# Mean nearest-neighbour distance and band gap of films that contain arsenic from calculation

The following table reports calculated mean nearest-neighbour distance and band gap for 10 films that contain arsenic, obtained with PBE in GPAW.

```
crystal         crystal structure                    film  mean nearest-neighbour distance (Å)  band gap (eV)
GaCo2As(001)                 P2_1                   9.4 Å                                2.351           0.00
CoAuAs2(11-20)              P-3m1                   3.8 Å                                2.386           0.00
Mo2AsP(010)                Pmc2_1                  12.8 Å                                2.439           0.00
ZnSnAsP(010)                   Cc                  12.3 Å                                2.447           0.56
GaAs(10-10)              wurtzite                  14.1 Å                                2.470           0.70
Ni3As4P2(111)                   –  10 Å, P at the surface                                2.489           0.00
CdGeAs2(110)                I-42d                   8.6 Å                                2.495           0.60
AlGa4As5(100)                 I-4                  18.2 Å                                2.504           0.82
GaInAs2(100)                   C2                  21.1 Å                                2.537           0.39
CdPb2As2(100)              Cmc2_1                   4.5 Å                                2.737           0.77
```

A larger mean nearest-neighbour distance is, for most of the crystals, accompanied by a larger band gap. Comparing GaInAs2(100) and GaAs(10-10) shows a deviation from this behaviour, since GaInAs2(100) combines a larger mean nearest-neighbour distance (2.537 Å against 2.470 Å) with a band gap that is smaller (0.39 eV against 0.70 eV).